**Results table: formation energy, density and mean nearest-neighbour distance of crystals of space group P4/mmm**

For 9 crystals of space group P4/mmm, the formation energy, density and mean nearest-neighbour distance were calculated in VASP at the PBEsol level and are listed below. The column for mean atomic mass follows from each formula and is not an output of the calculations.

| crystal | formation energy (eV/atom) | density (g/cm³) | mean nearest-neighbour distance (Å) | mean atomic mass (u) |
|---|---|---|---|---|
| Ba2RuSnO6 | -2.0572 | 7.3 | 2.182 | 59.0 |
| Rb2Hf2O5 | -2.8470 | 7.0 | 2.211 | 67.5 |
| GaCo4Ru3 | 0.0615 | 10.8 | 2.524 | 76.1 |
| NbRu2Mo | -0.0066 | 10.9 | 2.735 | 97.7 |
| BaSrWMoO6 | -2.5110 | 7.8 | 2.150 | 60.1 |
| Ba2YBiO6 | -2.5069 | 7.0 | 2.284 | 66.9 |
| Mg3CdTe3Se | -0.7358 | 5.4 | 2.916 | 80.9 |
| MnFeRh2 | -0.0363 | 10.1 | 2.561 | 79.2 |
| GaCuSe2 | -0.2587 | 6.8 | 2.589 | 72.8 |

By and large, mean atomic mass increases along with formation energy across these crystals. Compare Ba2RuSnO6 with Rb2Hf2O5. The formation energy of Ba2RuSnO6 is higher (-2.0572 eV/atom against -2.8470 eV/atom), yet its mean atomic mass (59.0 u) is lower than that of Rb2Hf2O5 (67.5 u). The same break in the pattern appears for GaCo4Ru3 and Mg3CdTe3Se. GaCo4Ru3's formation energy is higher, at 0.0615 eV/atom against -0.7358 eV/atom, whereas GaCo4Ru3's mean atomic mass is lower, at 76.1 u against 80.9 u.